Films that contain sulfur: ionisation energy and electron affinity

The table lists 14 films that contain sulfur. For each crystal it gives the ionisation energy and electron affinity. All values were calculated with HSE06 in VASP. All structures had been relaxed with PBEsol before this step.

<table>
<tr><th>crystal</th><th>crystal structure</th><th>film</th><th>ionisation energy (eV)</th><th>electron affinity (eV)</th></tr>
<tr><td>ZnS(11-20)</td><td>wurtzite</td><td>3.8 Å</td><td>7.00</td><td>2.7</td></tr>
<tr><td>CdZnS2(11-20)</td><td>R3m</td><td>3.9 Å</td><td>6.68</td><td>3.2</td></tr>
<tr><td>TiSnS4(110)</td><td>Imma</td><td>12.5 Å</td><td>6.58</td><td>5.3</td></tr>
<tr><td>Zn3CdHgS5(11-20)</td><td>R3m</td><td>5.9 Å</td><td>6.53</td><td>3.7</td></tr>
<tr><td>Mg4TeSeS2(11-20)</td><td>P3m1</td><td>8.4 Å</td><td>6.34</td><td>3.0</td></tr>
<tr><td>Cd2TeS(11-20)</td><td>P3m1</td><td>4.3 Å</td><td>6.31</td><td>3.1</td></tr>
<tr><td>CuAgS(100)</td><td>Cmcm</td><td>7.8 Å</td><td>6.31</td><td>3.8</td></tr>
<tr><td>Zn2Hg2TeS3(11-20)</td><td>–</td><td>8 Å, Te at the surface</td><td>5.99</td><td>3.6</td></tr>
<tr><td>AgBiS2(11-20)</td><td>R-3m</td><td>4.1 Å</td><td>5.85</td><td>2.8</td></tr>
<tr><td>CsTmS2(11-20)</td><td>R-3m</td><td>4.0 Å</td><td>5.65</td><td>2.1</td></tr>
<tr><td>Pb2SeS(11-20)</td><td>R-3m</td><td>4.2 Å</td><td>5.24</td><td>3.0</td></tr>
<tr><td>CdPb3S4(11-20)</td><td>R-3m</td><td>6.1 Å</td><td>5.09</td><td>4.2</td></tr>
<tr><td>Ge3TeSeS(11-20)</td><td>P3m1</td><td>6.0 Å</td><td>4.87</td><td>4.0</td></tr>
<tr><td>SnPbSeS(11-20)</td><td>R3m</td><td>10.5 Å</td><td>4.57</td><td>3.8</td></tr>
</table>

The largest electron affinity belongs to TiSnS4(110), with 5.3 eV. The smallest belongs to CsTmS2(11-20), with 2.1 eV. No clear link between the electron affinity and the ionisation energy appears in this table.